Using PET-OMat-S as implemented in UPET 0.3.1, we computed the outward shift of the neighbours and maximum shift of a host atom of 9 point defects in crystals that contain tin, and the table shows them side by side.

```
crystal     crystal structure                                             defect  mean outward shift of neighbours (Å)  max. shift of a host atom (Å)
SnSb2Te2S2               R-3m                       Te vacancy, cell of 27 atoms                                -0.138                           0.66
Si4GeSn3                  R3m         Si vacancy (site 3 of 4), cell of 31 atoms                                -0.173                           0.46
Si2GeSnC2                P3m1                       Ge vacancy, cell of 23 atoms                                -0.345                           0.44
CoRu2Sn               Heusler                Co-on-Sn antisite, cell of 32 atoms                                -0.109                           0.33
Si5Sn2                    R3m  Si-on-Sn antisite (site 2 of 4), cell of 42 atoms                                -0.185                           0.22
Si7SnC8                    Pm         Si vacancy (site 1 of 7), cell of 31 atoms                                 0.160                           0.20
Li2AgSn               Heusler                       Sn vacancy, cell of 31 atoms                                -0.094                           0.14
SnPb6Se6S                 R3m         Se vacancy (site 2 of 6), cell of 41 atoms                                 0.101                           0.11
Pd3Sn              Cu3Au type                       Sn vacancy, cell of 31 atoms                                -0.013                           0.01
```

The largest maximum shift of a host atom in the table belongs to the Te vacancy in SnSb2Te2S2, at 0.66 Å, and the smallest maximum shift of a host atom to the Sn vacancy in Pd3Sn, at 0.01 Å. In most rows, maximum shift of a host atom and outward shift of the neighbours pull in opposite directions: a larger maximum shift of a host atom usually comes with a smaller outward shift of the neighbours. One pair that goes against it is the Te vacancy in SnSb2Te2S2 and the Ge vacancy in Si2GeSnC2. Although the Te vacancy in SnSb2Te2S2 has the larger maximum shift of a host atom, 0.66 Å compared with 0.44 Å, its outward shift of the neighbours of -0.138 Å is larger than the -0.345 Å of the Ge vacancy in Si2GeSnC2.